**Band gaps for a set of crystals of space group P3m1**

For 10 crystals of space group P3m1, we calculated the band gaps using PW91 as implemented in FLEUR, and the results are collected here. Before the calculations, the structures were relaxed using PBE+D3(BJ). The mean atomic mass comes from the formula alone and needs no calculation. Calculations with PW91 typically underestimate band gaps compared with measurement.

```json
[
  {"crystal": "SiSeS", "band gap (eV)": 0.598, "mean atomic mass (u)": 46.37},
  {"crystal": "VSnSeS3", "band gap (eV)": 0.000, "mean atomic mass (u)": 57.47},
  {"crystal": "Mo2SeS3", "band gap (eV)": 0.682, "mean atomic mass (u)": 61.18},
  {"crystal": "GeSeS", "band gap (eV)": 0.000, "mean atomic mass (u)": 61.22},
  {"crystal": "WMoSeS3", "band gap (eV)": 0.741, "mean atomic mass (u)": 75.82},
  {"crystal": "ReMoSeS3", "band gap (eV)": 0.000, "mean atomic mass (u)": 76.22},
  {"crystal": "SnSeS", "band gap (eV)": 0.722, "mean atomic mass (u)": 76.58},
  {"crystal": "ZrAsBr", "band gap (eV)": 1.326, "mean atomic mass (u)": 82.02},
  {"crystal": "Re2SeS3", "band gap (eV)": 0.000, "mean atomic mass (u)": 91.26},
  {"crystal": "Pt2Te2SeS", "band gap (eV)": 0.000, "mean atomic mass (u)": 126.07}
]
```

Down a single group of the periodic table, the band gap goes up and down: SiSeS 0.598 eV, GeSeS 0.000 eV, SnSeS 0.722 eV. The band gap does not follow the mean atomic mass in any obvious way here. WMoSeS3 and ReMoSeS3 are close in mean atomic mass (75.82 u, 76.22 u) yet far apart in band gap (0.741 eV, 0.000 eV).